### Table of distance to the site's neighbours and maximum atomic spin moment for point defects in crystals that contain oxygen

The table below lists the distance to the site's neighbours and maximum atomic spin moment of 18 point defects in crystals that contain oxygen, calculated with PBE in Quantum ESPRESSO.

```
crystal     crystal structure                                                               defect  mean distance to neighbours (Å)  max. spin moment of an atom (μB)
MnPbO4                   Cmmm  Cr-doped, −1.2% biaxial strain in the (001) plane, cell of 24 atoms                           1.9356                              2.49
BaSrZr2O6               I-42m                                                              16.7% N                           2.1898                              0.63
BaO2                   I4/mmm                                                               10% Cl                           2.4927                              0.55
Li2ZrWO6                   R3                                                              16.7% N                           2.2265                              0.53
Ca2WMoO8                   C2                                                              12.5% N                           1.8462                              0.50
MgZnO2                   P3m1                                            N-doped, cell of 36 atoms                           2.0219                              0.48
SrTiO3       cubic perovskite                                            N-doped, cell of 40 atoms                           1.9748                              0.47
SiGeN2O                    Cm                                            C-doped, cell of 30 atoms                           1.8740                              0.43
LaInO3                   Pnma                                                              4.17% P                           2.6474                              0.37
Hf3TiO8                 I-42m                                           Ta-doped, cell of 24 atoms                           2.1358                              0.33
Cs2SrV4O12             P4/mmm                                                              4.17% F                           1.9626                              0.26
Pt3PO4F3                   R3                                                                25% N                           1.7937                              0.17
SrRu2PbO6                Imm2                                                              16.7% N                           1.8021                              0.16
Si2GeO6                    C2                                                             12.5% Al                           1.7534                              0.15
ScAlO3                    R3c                                                               25% Pb                           2.3553                              0.15
ScGaO3                    R3c                                           Hg-doped, cell of 40 atoms                           2.3253                              0.12
ZrHfO4                  I-4m2                                           Bi-doped, cell of 30 atoms                           2.2319                              0.12
La2O3                   P-3m1                                           Ba-doped, cell of 30 atoms                           2.7490                              0.09
```

The largest distance to the site's neighbours belongs to Ba-doped La2O3, and the smallest to Si2GeO6 with 12.5% Al. The distance to the site's neighbours and the maximum atomic spin moment vary largely independently of each other across the table. Cr-doped MnPbO4 and Cs2SrV4O12 with 4.17% F have nearly the same distance to the site's neighbours (1.9356 Å and 1.9626 Å) but clearly different maximum atomic spin moments (2.49 μB and 0.26 μB).